Table of band gap and mean nearest-neighbour distance for sheets that contain gallium

Values of band gap and mean nearest-neighbour distance for 9 sheets that contain gallium. They were calculated in GPAW 26.7.0 with PBEsol.

```
crystal        band gap (eV)  mean nearest-neighbour distance (Å)
GaIn5S6                1.995                               2.4560
Ga4TeSe3               1.623                               2.4772
GaTlS2                 1.240                               2.4692
AlGa2Sb3S9             0.866                               2.5056
ZnGa2Se4               0.440                               2.4199
Ga2BiSb3Te9            0.277                               2.8955
GaSb3Te2Se2S2          0.180                               2.6748
NaGaTe2                0.000                               2.8908
NaGaSe2                0.000                               2.6606
```

- A larger mean nearest-neighbour distance mostly goes with a smaller band gap in this table.
- Compare Ga4TeSe3 with ZnGa2Se4. Ga4TeSe3 has the larger mean nearest-neighbour distance (2.4772 Å against 2.4199 Å), but its band gap is larger (1.623 eV against 0.440 eV).
- Ga2BiSb3Te9 and NaGaSe2 do not follow the trend either. The mean nearest-neighbour distance of Ga2BiSb3Te9 (2.8955 Å) is larger than that of NaGaSe2 (2.6606 Å), but the band gap of Ga2BiSb3Te9 (0.277 eV) is larger than the band gap of NaGaSe2 (0.000 eV).